VASP 6.6.1 calculations at the r2SCAN+rVV10 level gave the effective hole mass and effective electron mass of the 8 crystals that contain tellurium listed here. Crystal structures come from a prior relaxation with PBE+D3(BJ). No calculation enters the mean atomic mass, which follows from the formula.

```
crystal       structure  mean atomic mass (u)  hole mass (mₑ)  electron mass (mₑ)
ScSbTe2Se            Cm                100.18           0.403               0.521
GaIn5Te2Se4          Cm                101.24           0.152               0.087
Ga2In2TeSe3        P3m1                 91.70           0.578               0.089
Al2Ga2Te2SeS       P3m1                 69.96           0.332               0.383
Sc2Bi2Te3S3          Cm                 98.69           0.432               0.504
YSb3Te6             R3m                121.98           0.088               0.312
Mo2TeS3            Imm2                 69.28           2.447               0.614
BiSbTe2S            R3m                123.60           0.107               0.237
```

Mo2TeS3 has the largest effective hole mass in the table (2.447 mₑ), and YSb3Te6 has the smallest (0.088 mₑ). The effective hole mass tends to be smaller where the mean atomic mass is higher. Compare Sc2Bi2Te3S3 and Al2Ga2Te2SeS: the mean atomic mass is 98.69 u against 69.96 u, the effective hole mass 0.432 mₑ against 0.332 mₑ, so Sc2Bi2Te3S3 combines a higher mean atomic mass with an effective hole mass that is larger. Al2Ga2Te2SeS (69.96 u) and Mo2TeS3 (69.28 u) nearly match in mean atomic mass. In effective hole mass they differ clearly, 0.332 mₑ against 2.447 mₑ.